For 16 crystals of space group Pmmm, the mean nearest-neighbour distance, Young's modulus and transverse speed of sound listed here come from calculations with SevenNet-l3i5, carried out in SevenNet 0.13.0.

| crystal | mean nearest-neighbour distance (Å) | Young's modulus (GPa) | transverse speed of sound (km/s) |
|---|---|---|---|
| ScZrVMn | 2.808 | 66.0 | 2.029 |
| Mg2Cd2TeS3 | 2.709 | 69.7 | 2.355 |
| MnFeNiPd | 2.600 | 122.3 | 2.259 |
| TiNbV2O8 | 1.976 | 141.8 | 3.310 |
| Nb3VO8 | 2.018 | 160.1 | 3.359 |
| TiCoNiIr | 2.599 | 174.1 | 2.357 |
| MnFeCo2Ni2Pd2 | 2.557 | 182.9 | 2.730 |
| Fe2CoNi | 2.423 | 186.8 | 2.873 |
| SiGePb2O8 | 1.910 | 190.0 | 3.103 |
| MnFeCoPt | 2.597 | 196.7 | 2.474 |
| Ni7PdPtRu3 | 2.539 | 204.6 | 2.594 |
| FeCoNiPt | 2.552 | 212.9 | 2.537 |
| MnFe2Co5Pt4 | 2.532 | 238.1 | 2.586 |
| CoNiIrW | 2.571 | 261.6 | 2.485 |
| HfTi2SiO8 | 1.923 | 264.8 | 4.264 |
| Hf2SiGeO8 | 1.907 | 299.9 | 3.946 |

The mean nearest-neighbour distance and the transverse speed of sound tend to pull in opposite directions: where the mean nearest-neighbour distance is larger, the transverse speed of sound is usually lower. The trend does not always hold. Nb3VO8 has a larger mean nearest-neighbour distance than SiGePb2O8 (2.018 Å against 1.910 Å), yet its transverse speed of sound is higher: 3.359 km/s compared with 3.103 km/s. Although SiGePb2O8 and HfTi2SiO8 share almost the same mean nearest-neighbour distance, namely 1.910 Å and 1.923 Å, they differ markedly in transverse speed of sound, with 3.103 km/s and 4.264 km/s. Hf2SiGeO8 has the smallest mean nearest-neighbour distance in the table (1.907 Å), and ScZrVMn the largest (2.808 Å).